### Band gaps of crystals that contain chlorine from calculation

The following table reports calculated band gaps for 10 crystals that contain chlorine, obtained with vdW-DF-cx in SIESTA. The geometries underlying these results were relaxed with PBEsol in a preceding step. The mean atomic mass is included for reference and is fixed by the formula, independent of the calculations.

| crystal | structure | band gap (eV) | mean atomic mass (u) |
|---|---|---|---|
| Cs2Sn2Br3Cl3 | P4mm | 0.8 | 84.93 |
| CsRbSn2Cl6 | P4/mmm | 0.6 | 66.85 |
| Cs2Pb2Br3Cl3 | P4mm | 2.0 | 102.63 |
| Cs2Ge2Br3Cl3 | P4mm | 0.5 | 75.71 |
| Rb2CuCl4 | Cmce | 0.0 | 53.75 |
| Cs2SnCl6 | Fm-3m | 2.6 | 66.36 |
| ZnCl2 | Pna2_1 | 4.5 | 45.43 |
| RbCl | rock salt | 5.3 | 60.46 |
| CsNaGeCl6 | F-43m | 1.5 | 49.03 |
| Ag5BrCl4 | C2/m | 1.0 | 76.11 |

The band gap and the mean atomic mass vary largely independently of one another in the present data. Each step down the group in the series Cs2Ge2Br3Cl3 0.5 eV, Cs2Sn2Br3Cl3 0.8 eV, Cs2Pb2Br3Cl3 2.0 eV is accompanied by an increase in the band gap. Among the crystals considered, RbCl has the largest band gap (5.3 eV), whereas Rb2CuCl4 has the smallest band gap (0.0 eV).